# Transverse speed of sound, elastic constant C44 and volume per atom for a set of crystals of space group R-3m that contain sulfur

The table lists the transverse speed of sound, elastic constant C44 and volume per atom of 11 crystals of space group R-3m that contain sulfur, calculated with PBEsol in the unnamed code.

```json
[
  {"crystal": "Pb8Te4SeS3", "transverse speed of sound (km/s)": 1.9, "C44 (GPa)": 46.8, "volume per atom (Å³)": 29.7},
  {"crystal": "SnPb6S7", "transverse speed of sound (km/s)": 2.1, "C44 (GPa)": 51.1, "volume per atom (Å³)": 25.4},
  {"crystal": "Sn8Te4SeS3", "transverse speed of sound (km/s)": 2.2, "C44 (GPa)": 50.1, "volume per atom (Å³)": 27.4},
  {"crystal": "CsLuS2", "transverse speed of sound (km/s)": 2.3, "C44 (GPa)": 29.0, "volume per atom (Å³)": 26.7},
  {"crystal": "Y2Ni3S2", "transverse speed of sound (km/s)": 2.7, "C44 (GPa)": 57.3, "volume per atom (Å³)": 16.3},
  {"crystal": "Ge8Te4SeS3", "transverse speed of sound (km/s)": 2.8, "C44 (GPa)": 66.3, "volume per atom (Å³)": 22.6},
  {"crystal": "Ta2CS", "transverse speed of sound (km/s)": 2.9, "C44 (GPa)": 91.1, "volume per atom (Å³)": 13.5},
  {"crystal": "Ti2Ni3S2", "transverse speed of sound (km/s)": 3.1, "C44 (GPa)": 67.7, "volume per atom (Å³)": 13.0},
  {"crystal": "Sc2SeS", "transverse speed of sound (km/s)": 3.3, "C44 (GPa)": 76.4, "volume per atom (Å³)": 18.3},
  {"crystal": "Mg8TeSe4S3", "transverse speed of sound (km/s)": 3.4, "C44 (GPa)": 45.4, "volume per atom (Å³)": 19.9},
  {"crystal": "Sc3S2", "transverse speed of sound (km/s)": 3.7, "C44 (GPa)": 51.7, "volume per atom (Å³)": 18.9}
]
```

As a tendency, the elastic constant C44 is lower where the volume per atom is larger. Pb8Te4SeS3 and CsLuS2 go against it. Although the volume per atom of Pb8Te4SeS3 (29.7 Å³) is larger than that of CsLuS2 (26.7 Å³), its elastic constant C44 (46.8 GPa) is higher than the 29.0 GPa of CsLuS2.

The tendency fails for SnPb6S7 and Mg8TeSe4S3 too. With 25.4 Å³ against 19.9 Å³, the volume per atom of SnPb6S7 is larger, yet its elastic constant C44, 51.1 GPa, is higher than the 45.4 GPa found for Mg8TeSe4S3. The volume per atom grows at every step along Ge8Te4SeS3 22.6 Å³, Sn8Te4SeS3 27.4 Å³, Pb8Te4SeS3 29.7 Å³, where one element moves down its group.